Here I collect 6 single layers that contain oxygen together with their electron affinity, band gap and ionisation energy. All values come from my own r2SCAN+D3(BJ)-ATM calculations in the unnamed plane-wave code.

<table>
<tr><th>crystal</th><th>electron affinity (eV)</th><th>band gap (eV)</th><th>ionisation energy (eV)</th></tr>
<tr><td>ZnH2O2</td><td>1.099</td><td>2.9</td><td>4.04</td></tr>
<tr><td>Sn2O3</td><td>3.205</td><td>2.4</td><td>5.62</td></tr>
<tr><td>AlHSO</td><td>1.821</td><td>4.1</td><td>5.90</td></tr>
<tr><td>AlHO2</td><td>0.865</td><td>5.1</td><td>5.95</td></tr>
<tr><td>NbBr2O</td><td>4.816</td><td>1.1</td><td>5.96</td></tr>
<tr><td>CdMoTeO6</td><td>4.684</td><td>3.6</td><td>8.30</td></tr>
</table>

As a rough rule, the larger the electron affinity, the smaller the band gap, with some exceptions. Not every pair fits. For AlHSO and ZnH2O2 the electron affinity is 1.821 eV and 1.099 eV, the band gap 4.1 eV and 2.9 eV, so AlHSO has the larger band gap in spite of its larger electron affinity. The mean electron affinity is 1.262 eV for the 3 crystals that contain hydrogen and 4.235 eV for all others.